Density of states near the Fermi level and density of crystals that contain ruthenium: calculated values

The table lists the density of states near the Fermi level and density of 13 crystals that contain ruthenium. I calculated all values with PBE in GPAW 26.7.0.

```
crystal	DOS within 0.2 eV of the Fermi level (states/eV per atom)	density (g/cm³)
Sr2RuS2O2 (Imm2)	0.449	4.764
RuB4 (Pnnm)	0.243	5.816
ZrRu3Si2Ge2 (Pm)	0.468	7.727
AlCu2Ru (Heusler)	0.623	8.090
Ni2PdRuGe4 (Pm)	0.366	8.634
Al4CuIrRu2 (Pmmm)	0.291	8.680
Co3Cu5Ru2 (P-6m2)	0.829	9.512
Co3Ru3WMo (P-6m2)	0.814	12.094
Ni2RuPb (Heusler)	1.470	12.134
Ru4WMo3 (P-6m2)	0.909	12.296
TiTa3Ru4 (Cmmm)	0.946	13.223
IrRu5 (P-6m2)	0.859	13.929
PtRu2 (C2/c)	1.062	15.354
```

At the top of the density range is PtRu2 with 15.354 g/cm³, and at the bottom is Sr2RuS2O2 with 4.764 g/cm³. Crystals with a higher density of states near the Fermi level mostly have a higher density as well. An exception to this is ZrRu3Si2Ge2. Its density of states near the Fermi level (0.468 states/eV per atom) is higher than that of Al4CuIrRu2 (0.291 states/eV per atom), yet its density (7.727 g/cm³) is lower than the 8.680 g/cm³ of Al4CuIrRu2.